**Band gaps of crystals of space group Cmcm that contain oxygen**

The table lists the band gaps of 7 crystals of space group Cmcm that contain oxygen, calculated with r2SCAN0 in VASP 6.6.1. Structures were not relaxed with the method used here but earlier, with r2SCAN. Only the formula is needed for the mean atomic mass, so it does not depend on the calculations.

| crystal | mean atomic mass (u) | band gap (eV) |
|---|---|---|
| VGaO4 | 30.78 | 5.77 |
| VInO4 | 38.29 | 5.74 |
| VAlO4 | 23.65 | 5.73 |
| ScVO4 | 26.65 | 5.65 |
| VFeO4 | 28.46 | 4.09 |
| NaV2O5 | 25.61 | 1.91 |
| CaIrS2O | 62.48 | 0.00 |

The band gap ranges from 0.00 eV for CaIrS2O to 5.77 eV for VGaO4. No clear connection between band gap and mean atomic mass appears among the crystals listed. The series VAlO4 5.73 eV, VGaO4 5.77 eV, VInO4 5.74 eV replaces one element by the next in its group, yet the band gap rises at some steps and falls at others.